Calculated change in volume per atom and distance to the site's neighbours of lead-doped crystals

For 13 lead-doped crystals, the change in volume per atom and distance to the site's neighbours were computed with PET-OMAD-S using UPET, and the results are collected in the following table.

| crystal | crystal structure | defect | change in volume (%) | mean distance to neighbours (Å) |
|---|---|---|---|---|
| NbWMo | P3m1 | Pb-doped, cell of 27 atoms | 1.16 | 2.8372 |
| AlNi | CsCl type | Pb-doped, cell of 32 atoms | 2.92 | 2.6059 |
| Au5Sn | R32 | Pb-doped, cell of 24 atoms | 1.15 | 2.9965 |
| La5Sb3 | P6_3/mcm | Pb-doped, cell of 32 atoms | 0.38 | 3.4922 |
| GaB5As6 | Pmm2 | Pb-doped, cell of 24 atoms | 7.94 | 2.5779 |
| LuInAu2 | Heusler | Pb-doped, cell of 32 atoms | 0.81 | 3.0462 |
| GaInAu | half-Heusler | Pb-doped, cell of 24 atoms | 1.49 | 2.8325 |
| LiInO | Cmmm | Pb-doped, −0.8% biaxial strain in the (110) plane, cell of 24 atoms | 1.34 | 2.2962 |
| ScTaC2 | R-3m | Pb-doped, cell of 28 atoms | 2.63 | 2.3717 |
| Pt | fcc | Pb-doped, cell of 27 atoms | 1.72 | 2.8054 |
| Ga2Cu | P4/mmm | Pb-doped, cell of 24 atoms | 3.96 | 2.8508 |
| CsBi2 | cubic Laves | Pb-doped, cell of 24 atoms | 0.00 | 3.3904 |
| Ga2CdO4 | spinel | Pb-doped, cell of 28 atoms | 4.11 | 2.2599 |

- The distances to the site's neighbours range from 2.2599 Å for Pb-doped Ga2CdO4 to 3.4922 Å for Pb-doped La5Sb3.
- In general, the change in volume per atom is smaller where the distance to the site's neighbours is larger.
- Compare Pb-doped Ga2Cu and Pb-doped LiInO: the distance to the site's neighbours is larger for Pb-doped Ga2Cu (2.8508 Å against 2.2962 Å), whereas the change in volume per atom of Pb-doped Ga2Cu is larger (3.96 % against 1.34 %). This does not follow the tendency.
- A comparison of Pb-doped AlNi and Pb-doped GaB5As6 shows that a similar distance to the site's neighbours (2.6059 Å, 2.5779 Å) does not imply a similar change in volume per atom (2.92 %, 7.94 %).